In a series of unnamed-code calculations with HSE06, the band gaps were determined for 15 crystals of three elements, and the table summarizes the outcome. All calculations start from crystal structures that had been relaxed beforehand with PBEsol. The mean atomic mass is included for comparison. It follows from the formula and is not an outcome of the calculations.

| crystal | structure | band gap (eV) | mean atomic mass (u) |
|---|---|---|---|
| HfTiO4 | Pc | 4.60 | 48.39 |
| TaTlO3 | Pbcm | 4.12 | 86.67 |
| Ce3ZrO8 | P4/mmm | 3.60 | 53.30 |
| BaSnO3 | R-3c | 2.61 | 60.81 |
| Sc5InN6 | P2/m | 1.56 | 35.30 |
| Sc3AlN4 | R-3m | 1.25 | 27.23 |
| SrAgAs | P4_2/mmc | 1.16 | 90.14 |
| CdSn5O6 | Cm | 0.97 | 66.83 |
| CdWF6 | R-3 | 0.86 | 51.28 |
| CaVO3 | cubic perovskite | 0.00 | 27.80 |
| Zn3GeO4 | P4/mmm | 0.00 | 41.60 |
| Mn3ZnGe2 | P6/mmm | 0.00 | 62.58 |
| ZrRuN2 | P4/mmm | 0.00 | 55.08 |
| CuPtMo6 | Pm-3 | 0.00 | 104.29 |
| MnPtGe | P6_3/mmc | 0.00 | 107.55 |

The values of band gap give no useful indication of the mean atomic mass within this set of crystals. Splitting the table into the 3 crystals that contain germanium and the rest, we obtain mean band gap values of 0.00 eV and 1.73 eV, respectively.